For 7 point defects in crystals that contain aluminium, the outward shift of the neighbours and maximum shift of a host atom were calculated with PBE. The program used was the unnamed code. The table below shows the results.

```json
[
  {"crystal": "YAlO3", "crystal structure": "Pnma", "defect": "O vacancy (4-fold site), cell of 39 atoms", "mean outward shift of neighbours (Å)": 0.0, "max. shift of a host atom (Å)": 0.0},
  {"crystal": "HfNbAl6", "crystal structure": "C2/m", "defect": "Al vacancy (next to 8 Al, 2 Hf and 2 Nb), cell of 47 atoms", "mean outward shift of neighbours (Å)": 0.0, "max. shift of a host atom (Å)": 0.1},
  {"crystal": "Al3Pt2", "crystal structure": "P-3m1", "defect": "Pt vacancy, cell of 44 atoms", "mean outward shift of neighbours (Å)": 0.0, "max. shift of a host atom (Å)": 0.1},
  {"crystal": "Sc3AlN4", "crystal structure": "I4/mmm", "defect": "Sc-on-Al antisite, cell of 32 atoms", "mean outward shift of neighbours (Å)": 0.1, "max. shift of a host atom (Å)": 0.1},
  {"crystal": "GaAlSb2", "crystal structure": "C2/m", "defect": "Ga-on-Sb antisite, cell of 32 atoms", "mean outward shift of neighbours (Å)": -0.1, "max. shift of a host atom (Å)": 0.3},
  {"crystal": "Al2PN", "crystal structure": "P3m1", "defect": "N-on-P antisite, cell of 72 atoms", "mean outward shift of neighbours (Å)": -0.3, "max. shift of a host atom (Å)": 0.4},
  {"crystal": "AlInHgSe2S2", "crystal structure": "C2", "defect": "In vacancy, cell of 34 atoms", "mean outward shift of neighbours (Å)": -0.6, "max. shift of a host atom (Å)": 1.0}
]
```

As a rule of thumb for this table, the larger the maximum shift of a host atom, the smaller the outward shift of the neighbours. Not every pair of crystals follows it. The tendency does not hold for the Sc-on-Al antisite in Sc3AlN4 and the O vacancy in YAlO3. For the Sc-on-Al antisite in Sc3AlN4, the maximum shift of a host atom is 0.1 Å and the outward shift of the neighbours is 0.1 Å. For the O vacancy in YAlO3, they are 0.0 Å and 0.0 Å. So the Sc-on-Al antisite in Sc3AlN4 has the larger maximum shift of a host atom but the larger outward shift of the neighbours. The maximum shift of a host atom is largest for the In vacancy in AlInHgSe2S2, at 1.0 Å, and smallest for the O vacancy in YAlO3, at 0.0 Å.